# Crystals that contain oxygen compared by degree of spin polarisation near the Fermi level and maximum atomic spin moment

The following 8 crystals that contain oxygen were calculated with PBEsol, using the unnamed plane-wave code. For each crystal the table shows the degree of spin polarisation near the Fermi level and maximum atomic spin moment.

```
crystal           structure  degree of spin polarisation (%)  max. spin moment of an atom (μB)
RuBiO3     cubic perovskite                               37                              0.48
Ba2AlRuO6             Fm-3m                               41                              1.46
ZnCdCu2O4              Pmm2                               67                              0.65
ScFeBi2O6            P4/mmm                               77                              2.06
CrAg2O2               P-3m1                               88                              2.30
Mn2FeAuO6                R3                              100                              3.36
ErNbO4                I-4m2                              100                              2.85
VBO3                   R-3c                              100                              1.55
```

The degree of spin polarisation near the Fermi level and the maximum atomic spin moment tend to go together in this table: a higher degree of spin polarisation near the Fermi level usually comes with a larger maximum atomic spin moment. VBO3 and CrAg2O2 go against this trend. VBO3 has the higher degree of spin polarisation near the Fermi level of the two (100 % against 88 %), yet its maximum atomic spin moment (1.55 μB) is smaller than that of CrAg2O2 (2.30 μB).